The table below lists the elastic constant C11, Young's modulus and maximum zone-centre phonon frequency without LO shift of 10 crystals of three elements, as calculated with PBEsol+D3 in SIESTA 5.4.2.

```
crystal,C11 (GPa),Young's modulus (GPa),"max. phonon at Γ, no LO shift (cm⁻¹)"
Rb3BrCl2 (P-3m1),24,18.81,147.7
Cd4TeS3 (P3m1),85,36.28,313.9
Mg4TeS3 (P3m1),77,39.50,396.1
In2TeSe (R3m),61,40.43,220.8
Ga2TeSe (R3m),84,47.82,302.7
Ga2TeSe (P-6m2),81,48.98,304.6
Zn3Te2S (I-4m2),109,65.11,296.1
Mg2Zn3O5 (R3m),216,101.36,650.6
LiZnAs (half-Heusler),109,106.69,353.8
ZnSiN2 (R3m),331,216.35,1017.9
```

Of the crystals in the table, ZnSiN2 has the highest maximum zone-centre phonon frequency without LO shift, at 1017.9 cm⁻¹, and Rb3BrCl2 the lowest, at 147.7 cm⁻¹. On the whole, maximum zone-centre phonon frequency without LO shift and elastic constant C11 move in the same direction across the table, although individual crystals depart from this. This does not hold for Mg4TeS3 and Zn3Te2S. The maximum zone-centre phonon frequency without LO shift is 396.1 cm⁻¹ for Mg4TeS3 and 296.1 cm⁻¹ for Zn3Te2S, while the elastic constant C11 is 77 GPa and 109 GPa, so the elastic constant C11 of Mg4TeS3 is lower. Averaged over the 4 crystals that contain zinc, the maximum zone-centre phonon frequency without LO shift is 579.6 cm⁻¹. For the remaining crystals the mean is 281.0 cm⁻¹.